The table below lists the shear modulus and formation energy of 9 crystals of space group Pmc2_1, as I calculated them with MACE-MPA-0 in MACE 0.3.16. The mean atomic mass in the table is not a calculated result. It follows from the formula.

```
crystal    shear modulus (GPa)  mean atomic mass (u)  formation energy (eV/atom)
Zn3WN4                      38                    55                     -0.1645
MgZnO2                      43                    30                     -2.1769
AlCdNO                      48                    42                     -1.3564
ScNbP2                      56                    50                     -0.9142
ZrNiSi2                     63                    52                     -0.4396
MnFeW2Si4                   66                    74                     -0.0950
Ni2SiGe                     67                    55                     -0.3950
NbWSi2                      71                    83                     -0.2393
Ru2SiGe                    108                    76                     -0.4193
```

I find that a higher mean atomic mass usually goes with a higher shear modulus here. I note Zn3WN4 and ScNbP2 as one departure from the rule. The mean atomic mass of Zn3WN4 (55 u) is higher than that of ScNbP2 (50 u), and still its shear modulus, 38 GPa, is lower than 56 GPa.